# Density, minimum optical phonon frequency, formation energy and lattice parameter a for crystals of the Cu3Au type

The table lists density, minimum optical phonon frequency, formation energy and lattice parameter a for 10 crystals of the Cu3Au type, calculated with PET-OMAD-S in UPET.

| crystal | density (g/cm³) | min. optical phonon at Γ (cm⁻¹) | formation energy (eV/atom) | a (Å) |
|---|---|---|---|---|
| Cu3Sn | 9.3 | 100 | 0.0131 | 3.8104 |
| TaRu3 | 14.1 | 133 | -0.2035 | 3.8515 |
| CuAg3 | 10.5 | 115 | 0.0729 | 3.9458 |
| CuAu3 | 17.4 | 85 | -0.0271 | 3.9692 |
| InAg3 | 10.3 | 90 | -0.0507 | 4.1412 |
| YGa3 | 6.6 | 86 | -0.5785 | 4.2085 |
| Mg3P | 2.3 | 70 | -0.1648 | 4.2105 |
| YIn3 | 7.6 | 94 | -0.4928 | 4.5630 |
| LuTl3 | 12.9 | 55 | -0.1913 | 4.6604 |
| LaTl3 | 11.3 | 55 | -0.3379 | 4.8056 |

As minimum optical phonon frequency rises, lattice parameter a mostly falls. Against this tendency, the minimum optical phonon frequency of YIn3 exceeds that of CuAu3 (94 cm⁻¹ against 85 cm⁻¹), while its lattice parameter a is larger: 4.5630 Å against 3.9692 Å.